# Crystals that contain germanium: formation energy and net spin moment per atom

Calculations with PBEsol in VASP give the formation energy and net spin moment per atom of the 11 crystals that contain germanium listed in the table below. One column stands apart: the mean atomic mass is fixed by the formula and is not a result of the calculations.

```
crystal      structure  formation energy (eV/atom)  mean atomic mass (u)  net moment per atom (μB)
Fe3Ir6Si2Ge      P-3m1                     -0.1782                120.80                     0.853
ZnFe4GeO8        F-43m                     -1.3114                 34.96                     1.286
Co5Ni3Ge4         Pmm2                     -0.2390                 63.44                     0.066
ZrFe6Si3Ge3       P3m1                     -0.4643                 56.03                     0.578
Sr2CrGeO6        Fm-3m                     -2.4201                 39.59                     0.200
VCo8Si2Ge           Pm                     -0.3796                 54.27                     0.186
Sr2VGeO6         P-3m1                     -2.4212                 39.48                     0.100
Co4SiGe         Pmc2_1                     -0.3751                 56.07                     0.187
FeCo2Ge        Heusler                     -0.1935                 61.59                     1.345
Co6Ni2SiGe3         Pm                     -0.3205                 59.75                     0.230
V6GaGe            Pm-3                     -0.2932                 56.00                     0.157
```

The net spin moment per atom spans a range from 0.066 μB for Co5Ni3Ge4 up to 1.345 μB for FeCo2Ge. The net spin moment per atom and the formation energy do not appear to be related in any clear way for these crystals. Taking the 4 crystals that contain iron on their own, we find a mean net spin moment per atom of 1.016 μB. For the remaining crystals the mean is 0.161 μB.